## A table of elastic constant C12, elastic constant C44 and minimum direct gap for crystals that contain zinc

Here we look at 13 crystals that contain zinc. Their elastic constant C12, elastic constant C44 and minimum direct gap were calculated with vdW-DF-cx, using SIESTA, and are given in the table. We did not need any calculation for the mean atomic mass, because it comes straight from the formula.

```
crystal	structure	C12 (GPa)	C44 (GPa)	minimum direct gap (eV)	mean atomic mass (u)
ZnS	P6_3mc	63.03	17.6	2.378	48.7
MgZn4Se2S3	R3m	50.62	17.5	1.751	54.0
MgZnSe2	P3m1	40.35	13.1	1.746	61.9
ZnPbSeS	R3m	56.56	34.8	1.529	95.9
CdZnS2	P3m1	55.15	20.0	1.475	60.5
ZnSe	zinc blende	60.27	27.8	1.459	72.2
CaZnTe2	R-3m	41.38	21.9	1.250	90.2
MgZnSe2	R-3m	48.96	33.7	0.910	61.9
TiZnCu2S4	I-42m	85.48	19.8	0.867	46.1
ZnO	zinc blende	154.65	66.9	0.812	40.7
ZnCdSe2	P3m1	45.23	15.0	0.800	83.9
ZnCdTe2	P3m1	37.24	12.3	0.796	108.2
Zn2IN	P3m1	49.18	5.6	0.266	67.9
```

Looking at the elastic constant C12, the two ends are ZnO (154.65 GPa) and ZnCdTe2 (37.24 GPa). Most of the time, the crystals whose mean atomic mass is higher are the ones whose elastic constant C12 is lower. One case that goes against this is ZnPbSeS compared with MgZnSe2 (P3m1). With a mean atomic mass of 95.9 u against 61.9 u, ZnPbSeS has the higher mean atomic mass, but its elastic constant C12 of 56.56 GPa is higher than the 40.35 GPa of MgZnSe2 (P3m1). ZnSe compared with MgZn4Se2S3 does not follow the tendency either. With 72.2 u against 54.0 u, ZnSe has the higher mean atomic mass, yet ZnSe has an elastic constant C12 of 60.27 GPa, which is higher than the 50.62 GPa we got for MgZn4Se2S3. It is worth remembering that some of these crystals exist only on paper, and calculations of this kind do not show which ones can be made.